# Change in volume per atom and substitution energy of point defects in crystals that contain selenium from calculation

Calculations with PBEsol in VASP supply the change in volume per atom and substitution energy of 9 point defects in crystals that contain selenium, and the table collects the results.

| crystal | crystal structure | defect | change in volume (%) | substitution energy (eV) |
|---|---|---|---|---|
| MgPb2Te2Se | P3m1 | Ag-doped, cell of 24 atoms | -2.9 | 1.19 |
| CdPbTeSe | R3m | As-doped, +3% biaxial strain in the (0001) plane, cell of 28 atoms | -1.6 | 1.12 |
| La3CuGeSe7 | P6_3 | P-doped, cell of 24 atoms | -1.3 | 1.98 |
| ZnCdSe2 | P6_3mc | P-doped, −1.5% biaxial strain in the (0001) plane, cell of 32 atoms | -0.2 | 1.73 |
| Se | C2 | As-doped, +2% biaxial strain in the (11-20) plane, cell of 24 atoms | 0.4 | 0.29 |
| Zn3SeS2 | R3 | Al-doped, cell of 24 atoms | 1.5 | 1.11 |
| Al3CuAs2Se2 | P-4m2 | Sb-doped, cell of 32 atoms | 1.6 | 0.96 |
| ZnCd3Se4 | P-43m | In-doped, cell of 32 atoms | 2.6 | 0.87 |
| Ni4As3Se5 | R3 | Al-doped, cell of 24 atoms | 2.7 | 0.04 |

On the whole, the substitution energy and the change in volume per atom move in opposite directions: where the substitution energy is higher, the change in volume per atom is mostly smaller, with some exceptions. Compare P-doped La3CuGeSe7 with Ag-doped MgPb2Te2Se: P-doped La3CuGeSe7 has the higher substitution energy, 1.98 eV against 1.19 eV, while its change in volume per atom of -1.3 % is larger than the -2.9 % of Ag-doped MgPb2Te2Se. Each defect here is neutral, and its energy is calculated for atoms exchanged with the pure elements.